Table of volume per atom, density and formation energy for crystals that contain gallium

Listed below are the volume per atom, density and formation energy of 8 crystals that contain gallium. The numbers come from calculations with PET-OMAD-S as the method and UPET as the code.

```json
[
  {"crystal": "La2ScGa9 (P-3m1)", "volume per atom (Å³)": 19.752, "density (g/cm³)": 6.7, "formation energy (eV/atom)": -0.484},
  {"crystal": "LiGa2Ru (Heusler)", "volume per atom (Å³)": 13.377, "density (g/cm³)": 7.7, "formation energy (eV/atom)": -0.343},
  {"crystal": "Al3Ga3Sb2P4 (Cm)", "volume per atom (Å³)": 22.706, "density (g/cm³)": 4.0, "formation energy (eV/atom)": -0.337},
  {"crystal": "Ga5SbN4 (I-4m2)", "volume per atom (Å³)": 14.299, "density (g/cm³)": 6.1, "formation energy (eV/atom)": -0.333},
  {"crystal": "AlGa5As6 (P3m1)", "volume per atom (Å³)": 22.755, "density (g/cm³)": 5.0, "formation energy (eV/atom)": -0.327},
  {"crystal": "Ga5InAs6 (Pmm2)", "volume per atom (Å³)": 23.583, "density (g/cm³)": 5.4, "formation energy (eV/atom)": -0.284},
  {"crystal": "CaAl2Ga2 (P-3m1)", "volume per atom (Å³)": 21.769, "density (g/cm³)": 3.6, "formation energy (eV/atom)": -0.179},
  {"crystal": "Al4Ga2Sb5N (P3m1)", "volume per atom (Å³)": 25.912, "density (g/cm³)": 4.6, "formation energy (eV/atom)": 0.021}
]
```

No crystal here exceeds LiGa2Ru in density, which reaches 7.7 g/cm³, and none falls below CaAl2Ga2, which comes to 3.6 g/cm³. In most pairs of crystals, the one with the higher formation energy has the lower density.

Compare Ga5InAs6 with Al3Ga3Sb2P4: although Ga5InAs6 has the higher formation energy, -0.284 eV/atom as opposed to -0.337 eV/atom, its density (5.4 g/cm³) is higher than that of Al3Ga3Sb2P4 (4.0 g/cm³). LiGa2Ru and Al3Ga3Sb2P4 sit almost level in formation energy (-0.343 eV/atom and -0.337 eV/atom), while their density values, 7.7 g/cm³ and 4.0 g/cm³, are well apart. If only the 4 crystals that contain aluminium are taken, the mean density is 4.3 g/cm³. For the crystals that remain it is 6.5 g/cm³.